Calculations with LDA in GPAW gave the density, longitudinal speed of sound, maximum zone-centre phonon frequency without LO shift and Fermi velocity shown below for 9 crystals that contain copper.

```
crystal  structure  density (g/cm³)  longitudinal speed of sound (km/s)  max. phonon at Γ, no LO shift (cm⁻¹)  mean Fermi velocity (×10⁵ m/s)
NiCu2Hg     P4/mmm           12.609                                 4.5                                232.26                           6.020
CuIr        P4/mmm           16.882                                 4.8                                259.49                           3.561
NbAlCu2    Heusler            7.650                                 5.6                                275.97                           3.038
AlCuPt        Imm2           12.104                                 4.9                                290.56                           9.339
TiAlCu        I4mm            5.613                                 6.5                                313.02                           2.959
AlNiCu        Imm2            7.271                                 5.9                                319.91                           6.412
Al2NiCu    Heusler            6.160                                 6.5                                325.23                          10.541
Al2CoCu     P4/mmm            6.254                                 6.7                                374.20                           4.576
Al2CuRh     P4/mmm            7.170                                 6.2                                378.36                           7.553
```

Crystals with a higher longitudinal speed of sound mostly have a lower density. One exception is Al2CoCu against TiAlCu: Al2CoCu has the higher longitudinal speed of sound (6.7 km/s against 6.5 km/s), yet its density is higher (6.254 g/cm³ against 5.613 g/cm³). Al2CoCu has the highest longitudinal speed of sound in the table, 6.7 km/s, and NiCu2Hg the lowest, 4.5 km/s.